**Films with (11-20) faces that contain sulfur compared by surface energy and mean nearest-neighbour distance**

The table lists the surface energy and mean nearest-neighbour distance of 10 films with (11-20) faces that contain sulfur. All values were calculated with PET-OMat-S+D3(BJ) in UPET 0.3.1.

```
crystal,crystal structure,film,surface energy (J/m²),mean nearest-neighbour distance (Å)
Be2CdHgS4(11-20),P3m1,9.3 Å,0.228,2.23
ZnBeTeS(11-20),R3m,5.9 Å,0.287,2.23
ZnHg2SeS2(11-20),P3m1,8.3 Å,0.323,2.44
Zn3CdSe2S2(11-20),P3m1,4.0 Å,0.420,2.34
Zn2SeS(11-20),P3m1,3.9 Å,0.476,2.30
BeCdSeS(11-20),R3m,5.8 Å,0.556,2.19
Zn4SeS3(11-20),P3m1,9.6 Å,0.576,2.31
ZnBe3Te2S2(11-20),R3m,5.8 Å,0.636,2.19
MgZn2S3(11-20),R3m,5.8 Å,0.685,2.30
Hf2P2S(11-20),P-3m1,7.5 Å,1.115,2.43
```

Here, knowing the mean nearest-neighbour distance says little about the surface energy. The surface energy ranges from 0.228 J/m² for Be2CdHgS4(11-20) to 1.115 J/m² for Hf2P2S(11-20). With similar mean nearest-neighbour distances of 2.44 Å and 2.43 Å, ZnHg2SeS2(11-20) and Hf2P2S(11-20) still differ in surface energy, at 0.323 J/m² and 1.115 J/m².